Net spin moments per atom of crystals of two elements

Calculations with LAK in VASP 6.6.1 yielded the net spin moments per atom of 8 crystals of two elements, which are listed below. All structures used here were relaxed beforehand with r2SCAN. The mean atomic mass is not a calculated quantity but follows directly from the chemical formula.

```
crystal,mean atomic mass (u),net moment per atom (μB)
VO2 (Pbcn),28,0.3
VO2 (rutile),28,0.3
Fe2O3 (R-3c),32,2.0
TiAg3 (P6_3/mmc),93,0.4
CuF (I4/mmm),41,0.0
CoS2 (Pa-3),41,0.3
CrF2 (P2_1/c),30,1.3
Fe3C (Pnma),45,1.9
```

The net spin moment per atom is largest for Fe2O3 (2.0 μB) and smallest for CuF (0.0 μB). A comparison of the net spin moment per atom with the mean atomic mass reveals no clear trend for the crystals listed.